## Calculated maximum gap near the Fermi level and substitution energy of point defects in crystals that contain cadmium

The table lists maximum gap near the Fermi level and substitution energy for 13 point defects in crystals that contain cadmium. All values were calculated with PBE in VASP.

```
crystal      crystal structure                      defect  max. gap near the Fermi level (eV)  substitution energy (eV)
CdHgTeS                     P2  Sb-doped, cell of 24 atoms                                 0.4                       1.0
Zn2Cd2TeSe3               Pmm2  Sb-doped, cell of 32 atoms                                 0.4                       2.2
RbScCdN2                 P-4m2  Cs-doped, cell of 30 atoms                                 0.4                       0.0
CdSe                  wurtzite  As-doped, cell of 36 atoms                                 0.4                       2.0
Mg2CdAsP                  P3m1  In-doped, cell of 30 atoms                                 0.5                       0.6
MgCdSn2O6                   R3  Ag-doped, cell of 40 atoms                                 0.5                       6.3
Zn2Cd2Te3Se                R3m   P-doped, cell of 32 atoms                                 0.6                       1.8
ZnCd2Te3                  P3m1  Mg-doped, cell of 24 atoms                                 0.7                      -0.9
ZnCd2S3                   P3m1  Al-doped, cell of 24 atoms                                 1.0                       0.3
MgCdTe2                   P3m1  Br-doped, cell of 36 atoms                                 1.2                       0.5
CdPtF6                     R-3  Bi-doped, cell of 32 atoms                                 1.8                      -3.0
CdSiO3                     R32  Li-doped, cell of 40 atoms                                 2.0                      -1.6
Sr3CdF8                  Pm-3m  Ca-doped, cell of 48 atoms                                 5.0                      -5.3
```

The maximum gap near the Fermi level and the substitution energy tend to move in opposite directions in this table. P-doped Zn2Cd2Te3Se and Cs-doped RbScCdN2 go against this tendency. P-doped Zn2Cd2Te3Se has the larger maximum gap near the Fermi level of the two (0.6 eV against 0.4 eV). Yet its substitution energy is higher: 1.8 eV against 0.0 eV. Another case is Ag-doped MgCdSn2O6 compared with Sb-doped CdHgTeS. Ag-doped MgCdSn2O6 has the larger maximum gap near the Fermi level of the two, 0.5 eV, while Sb-doped CdHgTeS has 0.4 eV. However, the substitution energy of Ag-doped MgCdSn2O6 is 6.3 eV, which is higher than the value for Sb-doped CdHgTeS, 1.0 eV.

Only neutral defects are considered. The reference for exchanged atoms is the pure elements.